## Calculated shear modulus, volume per atom, bulk modulus and density across crystals that contain chromium

The values of shear modulus, volume per atom, bulk modulus and density in the table come from SevenNet-l3i5 calculations in SevenNet on 16 crystals that contain chromium.

```
crystal,shear modulus (GPa),volume per atom (Å³),bulk modulus (GPa),density (g/cm³)
Cr5Te3S5 (Cm),25.81,19.7,51.46,5.211
Cr3NiPb4 (P-3m1),16.71,23.1,56.98,9.396
CrNiTe2 (Imm2),25.84,20.2,74.21,7.535
CrAl10W (P312),38.26,15.2,117.09,4.602
Cr2Mo2C3 (C2/m),66.79,10.9,132.62,7.210
NbCrSi3C5 (P3m1),71.16,11.3,178.46,4.243
HfCrN2 (P-6),45.77,11.1,207.37,9.711
YCr2B6 (Immm),128.04,9.2,225.07,5.168
Cr3Rh5 (Amm2),62.20,13.4,229.51,10.382
TaCrN2 (P-3m1),133.59,9.7,246.59,11.181
CrCoB2 (Pmn2_1),98.36,8.2,249.35,6.707
TiCrC2 (R-3m),124.45,9.2,251.09,5.564
NbCrCN (P4/mmm),118.50,10.2,260.98,6.967
V4CrN5 (I4/m),63.54,8.8,281.32,6.138
Hf2Cr3CN4 (R-3m),98.73,10.2,285.11,9.482
CrFeCoMo3B4 (Pm),111.71,10.1,295.72,8.169
```

TaCrN2 shows the highest shear modulus in the table (133.59 GPa), while Cr3NiPb4 shows the lowest (16.71 GPa). Where the shear modulus is higher, the volume per atom is usually smaller. One exception involves NbCrCN and V4CrN5. The shear modulus of NbCrCN is higher (118.50 GPa against 63.54 GPa), but its volume per atom is larger (10.2 Å³ against 8.8 Å³). The mean shear modulus reaches 112.70 GPa among the 3 crystals that contain boron and 68.57 GPa among the rest.